This table holds the minimum optical phonon frequencies of 8 crystals of space group P4mm, calculated with PBE in the unnamed plane-wave code. The mean atomic mass in the table is not a calculated result. It follows from the formula.

| crystal | min. optical phonon at Γ (cm⁻¹) | mean atomic mass (u) |
|---|---|---|
| WMoSe6 | -87 | 94.20 |
| InBiO2 | 86 | 88.95 |
| AuAsO2 | -35 | 75.97 |
| Zr2Ge2SeO | -154 | 70.45 |
| HfTi2Pb3O9 | 28 | 69.32 |
| Ba2ZrTiO6 | 82 | 50.97 |
| BaSrTi2O6 | -97 | 41.67 |
| YCoO3 | 47 | 39.17 |

The mean atomic mass and the minimum optical phonon frequency do not appear to be related in any clear way here. InBiO2 has the highest minimum optical phonon frequency in the table, 86 cm⁻¹, and Zr2Ge2SeO has the lowest minimum optical phonon frequency, -154 cm⁻¹. In the table of phonon frequencies, a negative value stands for an imaginary frequency, and that tells me the structure is not stable in this form.